Below are calculated values for 10 crystals that contain cobalt. The table gives the longitudinal speed of sound and bulk modulus, computed with PET-OMat-S in UPET.

\begin{tabular}{lrrr}
\hline
crystal & structure & longitudinal speed of sound (km/s) & bulk modulus (GPa) \\
\hline
Co3Ru & Cu3Au type & 5.039 & 111.9 \\
Co2NiPdSi4 & P1 & 6.335 & 191.2 \\
Co2NiCu2Ru3 & C222 & 5.501 & 193.6 \\
FeCoB2 & Pmma & 8.000 & 274.4 \\
NbCo2Ru & Pmm2 & 6.066 & 220.2 \\
CoSi & P2\_13 & 7.485 & 217.9 \\
Al2CoCu2 & R3m & 5.506 & 120.4 \\
Co3Ir & Cu3Au type & 4.410 & 113.3 \\
MnCoCu5Pd & Pmm2 & 4.798 & 138.6 \\
CoPtSi & half-Heusler & 5.004 & 193.2 \\
\hline
\end{tabular}

In general, a higher bulk modulus goes with a higher longitudinal speed of sound. An exception to the trend: CoPtSi has a higher bulk modulus than Al2CoCu2 (193.2 GPa against 120.4 GPa), but a lower longitudinal speed of sound (5.004 km/s against 5.506 km/s).